**Crystals that contain manganese: densities**

For 9 crystals that contain manganese, I calculated densities with PBE+D3(BJ) in VASP, and the table collects them. The column for mean atomic mass doesn't depend on the calculations at all, only on the formula.

```
crystal    structure  density (g/cm³)  mean atomic mass (u)
Mn3AgN         Pm-3m              7.7                  57.3
MnS      zinc blende              4.8                  43.5
MnPt          P4/mmm             14.1                 125.0
CaMn2P2        P-3m1              4.3                  42.4
VMn        CsCl type              7.7                  52.9
MnO        rock salt              5.3                  35.5
MnCl2           R-3m              3.1                  41.9
MnO         wurtzite              4.4                  35.5
MnO2            C2/m              4.4                  29.0
```

In general, a higher mean atomic mass comes with a higher density in this table. An exception shows up with CaMn2P2, whose mean atomic mass of 42.4 u is higher than that of MnO (rock salt) (35.5 u). Its density, 4.3 g/cm³, is nonetheless lower than the 5.3 g/cm³ of MnO (rock salt). Although its atoms are heavier, CaMn2P2 is less dense than MnO (rock salt), because they take up more room: 16.22 Å³ per atom against 11.04 Å³. Density is mean atomic mass over volume per atom, so the extra space outweighs the extra mass. MnCl2 and MnO2 break the pattern as well. The mean atomic mass of MnCl2 is higher, at 41.9 u compared with 29.0 u, but its density (3.1 g/cm³) is lower than that of MnO2 (4.4 g/cm³). More room per atom is the whole story here. MnCl2 has 22.48 Å³ per atom and MnO2 only 10.99 Å³, so even with heavier atoms MnCl2 ends up less dense. Of all entries, MnPt shows the highest density, 14.1 g/cm³, and MnCl2 the lowest, 3.1 g/cm³.